Calculations with PBE in VASP yield the net spin moments per atom of the 10 crystals that contain vanadium in the table. The crystal structures had been relaxed beforehand with LDA. The mean atomic mass comes from the formula, not from the calculations.

| crystal | structure | net moment per atom (μB) | mean atomic mass (u) |
|---|---|---|---|
| YV2CoH6 | Amm2 | 0.07 | 25.58 |
| TiVPb2S6 | Pmm2 | 0.10 | 70.56 |
| TiVPb2Se6 | Pmm2 | 0.11 | 98.70 |
| BaCaVO4 | I4mm | 0.12 | 41.76 |
| SrCaVO4 | I4mm | 0.12 | 34.66 |
| CaVPbO4 | I4mm | 0.12 | 51.75 |
| TiNbVWO8 | Cm | 0.14 | 41.96 |
| Ti3V3C4 | P3m1 | 0.19 | 34.45 |
| TiTaNbVO8 | Cm | 0.20 | 41.72 |
| V4Co7Ge6 | Im-3m | 0.29 | 61.89 |

Across these crystals, the mean atomic mass gives no clear indication of the net spin moment per atom. No crystal in the table exceeds the net spin moment per atom of V4Co7Ge6 (0.29 μB), and none falls below that of YV2CoH6 (0.07 μB).